### Change in volume per atom and distance to the site's neighbours in point defects in crystals that contain tin

The table below lists 17 point defects in crystals that contain tin. For each crystal it gives the change in volume per atom and distance to the site's neighbours. All values were calculated with PET-OMat-S in UPET.

```
crystal     crystal structure                      defect  change in volume (%)  mean distance to neighbours (Å)
Sn                     I4/mmm  As-doped, cell of 32 atoms                  -0.2                           3.6578
SnPbTeS                   R3m                    14.3% Cl                   0.1                           3.2520
SnTe                rock salt  Pb-doped, cell of 32 atoms                   0.5                           3.2445
Pd2Pt2GeSn               Pmmm                    12.5% In                   2.3                           2.8400
Sn4Se3S5                   Cm                    12.5% Bi                   2.3                           2.8191
AgSnSe2                  R-3m  Ga-doped, cell of 28 atoms                  -1.7                           2.7317
LiPd2Sn               Heusler  Zn-doped, cell of 32 atoms                   0.6                           2.7118
Si3Ge2Sn                 P3m1  Mg-doped, cell of 24 atoms                  -0.6                           2.5777
Ge3Sn                   P-3m1   P-doped, cell of 32 atoms                  -1.6                           2.5402
CdSnAs2                 I-42d  Ga-doped, cell of 32 atoms                  -1.7                           2.5050
Si3Ge2SnC2                R3m                     12.5% P                   4.0                           2.4511
Si4GeSnN8                  Pm                     12.5% S                  15.3                           2.4337
Cu2ZnSnS4               I-42m   W-doped, cell of 40 atoms                  -0.9                           2.2965
Si7SnC8                 F-43m                    3.12% As                   2.1                           2.2570
SnC                      Pnnm                    6.25% As                  -1.3                           2.1274
Si4GeSnC4                 R3m                       25% B                   4.7                           2.0317
SnSiO4                P-42_1m  Ga-doped, cell of 24 atoms                  -2.3                           2.0064
```

Sorting the crystals by distance to the site's neighbours does not sort them by change in volume per atom. No clear link between the two appears here. Si3Ge2SnC2 with 12.5% P and Si4GeSnN8 with 12.5% S make an instructive pair. The distance to the site's neighbours is 2.4511 Å for Si3Ge2SnC2 with 12.5% P and 2.4337 Å for Si4GeSnN8 with 12.5% S. The change in volume per atom, however, is 4.0 % for Si3Ge2SnC2 with 12.5% P and 15.3 % for Si4GeSnN8 with 12.5% S.